Films that contain indium: mean nearest-neighbour distance and surface energy

For 13 films that contain indium, mean nearest-neighbour distance and surface energy were calculated with PET-MAD-S 1.6+D3(BJ), using UPET 0.3.1.

| crystal | crystal structure | film | mean nearest-neighbour distance (Å) | surface energy (J/m²) |
|---|---|---|---|---|
| GaIn2SbAs2(11-20) | P3m1 | 8.8 Å | 2.56 | 0.68 |
| InN(11-20) | wurtzite | 7.1 Å | 2.09 | 1.65 |
| InP(110) | zinc blende | 8.4 Å | 2.52 | 0.84 |
| AlGa2InSb4(11-20) | P3m1 | 11.0 Å | 2.66 | 0.61 |
| GaIn4As5(010) | Imm2 | 10.8 Å | 2.56 | 0.71 |
| ScAl2InN4(11-20) | R-3m | 6.2 Å | 1.94 | 2.63 |
| AlIn2Sb2As(11-20) | P3m1 | 6.7 Å | 2.64 | 0.68 |
| GaInP2(11-20) | P3m1 | 8.0 Å | 2.38 | 0.78 |
| In3AsP2(010) | Imm2 | 6.4 Å | 2.55 | 0.89 |
| Al2Ga2InAs5(11-20) | R3m | 8.2 Å | 2.45 | 0.82 |
| InBSbP(11-20) | P3m1 | 3.9 Å | 2.12 | 0.68 |
| GaInSb2(11-20) | R3m | 9.1 Å | 2.68 | 0.59 |
| In5SbAs4(100) | I-4m2 | 6.6 Å | 2.65 | 0.71 |

The mean nearest-neighbour distance and the surface energy tend to move in opposite directions: a larger mean nearest-neighbour distance mostly comes with a lower surface energy. The trend fails for In3AsP2(010) against InBSbP(11-20). Mean nearest-neighbour distance: 2.55 Å and 2.12 Å. Surface energy: 0.89 J/m² and 0.68 J/m². So In3AsP2(010) has the larger mean nearest-neighbour distance, yet its surface energy is higher. The 6 crystals that contain antimony have a mean surface energy of 0.66 J/m², the others one of 1.19 J/m². The surface energy is highest for ScAl2InN4(11-20), at 2.63 J/m², and lowest for GaInSb2(11-20), at 0.59 J/m².